# Shear modulus, maximum zone-centre phonon frequency without LO shift, volume per atom and elastic constant C12 for a set of crystals of space group P4/nmm

The following table gives calculated values of shear modulus, maximum zone-centre phonon frequency without LO shift, volume per atom and elastic constant C12 for 12 crystals of space group P4/nmm. All values were obtained with PET-MAD-S 1.6 in UPET.

| crystal | shear modulus (GPa) | max. phonon at Γ, no LO shift (cm⁻¹) | volume per atom (Å³) | C12 (GPa) |
|---|---|---|---|---|
| CsZnBi | 9.62 | 150 | 35.9 | 8 |
| BaCuTe2 | 12.35 | 188 | 30.8 | 44 |
| PdMoGe | 25.10 | 235 | 15.7 | 188 |
| TaRuGe | 95.84 | 268 | 16.0 | 92 |
| WSe3 | 14.02 | 335 | 32.3 | 71 |
| WSiGe | 151.85 | 403 | 14.2 | 114 |
| LaRuC | 48.05 | 497 | 19.3 | 92 |
| WS3 | 23.57 | 539 | 28.3 | 85 |
| LiBe2GePb | 15.32 | 541 | 16.8 | 63 |
| LiBe2Ge2 | 35.44 | 618 | 14.4 | 53 |
| TaRuN | 156.50 | 670 | 11.9 | 244 |
| WO3 | 85.62 | 1023 | 13.9 | 169 |

As a rule, though with some exceptions, the crystals with a higher shear modulus are those with a smaller volume per atom. TaRuGe departs from this trend. Its shear modulus is higher than that of LiBe2Ge2 (95.84 GPa against 35.44 GPa), yet its volume per atom is larger (16.0 Å³ against 14.4 Å³). TaRuN stands at the upper end of the range, with a shear modulus of 156.50 GPa, and CsZnBi at the lower end, with 9.62 GPa.